Calculated Debye temperature and longitudinal speed of sound for a set of crystals of space group Cm

Using MACE-MPA-0 within MACE, we calculated the Debye temperature and longitudinal speed of sound of 13 crystals of space group Cm. The results are collected in the table.

```
crystal        elastic Debye temperature (K)  longitudinal speed of sound (km/s)
Mg3Zn2CdO6                            543.58                                 6.7
AlGaS3                                384.37                                 5.9
MgTi2ZnO6                             513.77                                 6.6
Zr3Hf4TiO4                            349.70                                 5.1
GeSn3C2                               266.69                                 4.6
TaNb3As4                              435.90                                 6.0
Al5NiCu4                              485.23                                 6.2
GeB12C2                              1062.16                                10.9
Ti2SnPb3O9                            309.47                                 4.2
Ta4Nb2O15                             365.12                                 5.0
HfCrCN                                519.79                                 6.1
Si4GeSn2PbO16                         655.35                                 7.5
WMoSb2P2                              316.75                                 4.7
```

With some exceptions, the crystals with a higher longitudinal speed of sound also show a higher Debye temperature. This tendency is not without exceptions. Although MgTi2ZnO6 has the higher longitudinal speed of sound (6.6 km/s against 6.1 km/s for HfCrCN), its Debye temperature of 513.77 K is lower than that of HfCrCN, 519.79 K. The 3 crystals that contain germanium have a mean longitudinal speed of sound of 7.7 km/s, compared with 5.7 km/s for the remaining entries.